Given below are defect formation energy, maximum shift of a host atom and outward shift of the neighbours of 16 point defects in crystals that contain tungsten, as calculated with PBE using VASP.

| crystal | crystal structure | defect | defect formation energy (eV) | max. shift of a host atom (Å) | mean outward shift of neighbours (Å) |
|---|---|---|---|---|---|
| WSiC2 | P6_3mc | C vacancy (3-fold site), cell of 31 atoms | 1.77 | 0.362 | -0.1 |
| TaWN2 | P3m1 | N vacancy (next to 4 W), +0.8% biaxial strain in the (0001) plane, cell of 31 atoms | 0.45 | 0.185 | -0.1 |
| WSi2 | P6_222 | W vacancy, cell of 26 atoms | 1.95 | 0.123 | -0.1 |
| WMoSi4 | P2_1/m | W vacancy, cell of 23 atoms | 3.14 | 0.081 | -0.1 |
| Ir2RuWO8 | Cmmm | W-on-Ir antisite, cell of 24 atoms | -3.20 | 0.116 | 0.0 |
| AgW3 | P2/m | W vacancy (site 2 of 2), cell of 23 atoms | 2.56 | 0.348 | 0.0 |
| NbAl10W | P312 | Al vacancy (site 3 of 5), cell of 35 atoms | 2.02 | 0.131 | 0.0 |
| TaAl10W | P312 | Al vacancy (site 1 of 5), cell of 35 atoms | 2.14 | 0.060 | 0.0 |
| NbW2CN2 | P3m1 | N vacancy (next to 6 W), cell of 23 atoms | 1.81 | 0.029 | 0.0 |
| ZrW2 | cubic Laves | W-on-Zr antisite, cell of 24 atoms | 1.25 | 0.020 | 0.0 |
| WMo7N8 | Cm | Mo vacancy (site 4 of 5), cell of 31 atoms | 0.80 | 0.133 | 0.0 |
| TaWSi2C4 | P3m1 | Ta vacancy, cell of 31 atoms | 3.53 | 0.155 | 0.0 |
| Al10WMo | P312 | W-on-Al antisite (site 2 of 5), cell of 36 atoms | 0.97 | 0.047 | 0.0 |
| TiWN | P31m | W-on-Ti antisite, cell of 27 atoms | 2.30 | 0.033 | 0.0 |
| WN | WC type | W vacancy, cell of 35 atoms | -3.12 | 0.161 | 0.0 |
| Nb2WCN2 | P3m1 | W vacancy, cell of 23 atoms | 4.91 | 0.120 | 0.1 |

In this table, the outward shift of the neighbours does not follow the defect formation energy in any clear way.